## Calculated work function and net spin moment per atom of films with (001) faces

For 7 films with (001) faces, the work function and net spin moment per atom given below were obtained from LDA calculations performed with SIESTA 5.4.2. Structural relaxation had been carried out beforehand using PBE.

| crystal | crystal structure | film | work function (eV) | net moment per atom (μB) |
|---|---|---|---|---|
| Fe(001) | bcc | 18.4 Å | 3.8 | 2.4 |
| Fe2Ni3(001) | Immm | 12.6 Å | 4.5 | 1.5 |
| Fe2Au3(001) | – | 10 Å, Fe at the surface | 4.0 | 1.3 |
| Co3Ir2(001) | Immm | 12.9 Å | 4.9 | 1.0 |
| Ni(001) | fcc | 5.3 Å | 5.0 | 0.7 |
| Ni3Pt(001) | C2/m | 8.5 Å | 5.4 | 0.6 |
| CoAs(001) | Pnma | 5.9 Å | 5.0 | 0.0 |

Crystals with a larger net spin moment per atom tend to have a smaller work function. One departure from the trend involves Fe2Ni3(001) and Fe2Au3(001): Fe2Ni3(001) has the larger net spin moment per atom of the two (1.5 μB versus 1.3 μB) but the larger work function (4.5 eV versus 4.0 eV). The work function ranges from 3.8 eV for Fe(001) to 5.4 eV for Ni3Pt(001).